For 7 crystals of space group I4/mcm that contain sulfur, the table gives the mean nearest-neighbour distance and lattice parameter c that UPET yields at the PET-OMat-S level. The column for mean atomic mass follows directly from each formula and involves no calculation of the crystal.

| crystal | mean atomic mass (u) | mean nearest-neighbour distance (Å) | c (Å) |
|---|---|---|---|
| BePbS2 | 70.1 | 2.3986 | 6.11 |
| NaGaS2 | 39.2 | 2.5133 | 6.18 |
| InS | 73.4 | 2.7227 | 6.69 |
| MgPbS2 | 73.9 | 2.6631 | 6.70 |
| CdPbS2 | 95.9 | 2.7505 | 6.91 |
| TlS | 118.2 | 2.8054 | 6.98 |
| HgPbS2 | 118.0 | 2.7713 | 7.04 |

The table places HgPbS2 at the top in lattice parameter c, with 7.04 Å, and BePbS2 at the bottom, with 6.11 Å. Crystals with a higher mean atomic mass mostly have a larger lattice parameter c as well. An exception is BePbS2, whose mean atomic mass of 70.1 u is higher than that of NaGaS2 (39.2 u), while its lattice parameter c, 6.11 Å, is smaller than that of NaGaS2, 6.18 Å.